Calculated formation energy, bulk modulus and Young's modulus for crystals of space group Immm that contain ruthenium

Each row of the table is one of 7 crystals of space group Immm that contain ruthenium. The columns hold formation energy, bulk modulus and Young's modulus, and these were computed in MACE 0.3.16 with MACE-MPA-0.

| crystal | formation energy (eV/atom) | bulk modulus (GPa) | Young's modulus (GPa) |
|---|---|---|---|
| Mn2Ru3 | 0.050 | 201 | 301.5 |
| TaNbCoRu5 | -0.142 | 259 | 271.6 |
| Ti2TaRuO8 | -2.638 | 208 | 226.3 |
| TaNbRu2O8 | -1.975 | 202 | 165.9 |
| CoRu2Si6 | -0.400 | 176 | 160.4 |
| Mg3RuC4 | 0.196 | 106 | 137.7 |
| Ga3RuC4 | 0.678 | 110 | 107.9 |

For the formation energy, the two ends of the range are Ga3RuC4 and Ti2TaRuO8. Ga3RuC4 sits at the top with 0.678 eV/atom, and Ti2TaRuO8 sits at the bottom with -2.638 eV/atom. The bulk modulus and the formation energy tend to move in opposite directions. A crystal with a higher bulk modulus usually has a lower formation energy. Not every pair fits. Compare TaNbCoRu5 (bulk modulus 259 GPa, formation energy -0.142 eV/atom) with TaNbRu2O8 (bulk modulus 202 GPa, formation energy -1.975 eV/atom). The bulk modulus is higher for TaNbCoRu5, and yet the formation energy is higher. The 3 crystals that contain tantalum have a mean formation energy of -1.585 eV/atom. For the rest, the mean is 0.131 eV/atom.